# Mean nearest-neighbour distance, elastic constant C11 and formation energy of crystals that contain sulfur

For 7 crystals that contain sulfur I have computed the mean nearest-neighbour distance, elastic constant C11 and formation energy with rVV10, using the unnamed code. The results are collected in the table below.

| crystal | mean nearest-neighbour distance (Å) | C11 (GPa) | formation energy (eV/atom) |
|---|---|---|---|
| W3MoS8 (P-6m2) | 2.439 | 222 | −0.92 |
| Mo4TeS7 (P3m1) | 2.467 | 192 | −0.84 |
| NbS2 (P6_3/mmc) | 2.505 | 164 | −1.16 |
| TaNb3S8 (P-3m1) | 2.499 | 147 | −1.15 |
| Zr2TeSe2S (P3m1) | 2.731 | 93 | −1.15 |
| GaInS2 (P6_3mc) | 2.474 | 83 | −0.65 |
| PbSb2Te2S2 (R-3m) | 3.002 | 82 | −0.35 |

The elastic constant C11 ranges from 82 GPa for PbSb2Te2S2 to 222 GPa for W3MoS8. A higher elastic constant C11 goes, in most cases, with a smaller mean nearest-neighbour distance. A counterexample: NbS2 (elastic constant C11 164 GPa, mean nearest-neighbour distance 2.505 Å) and GaInS2 (elastic constant C11 83 GPa, mean nearest-neighbour distance 2.474 Å). The elastic constant C11 of NbS2 is higher, yet its mean nearest-neighbour distance is larger.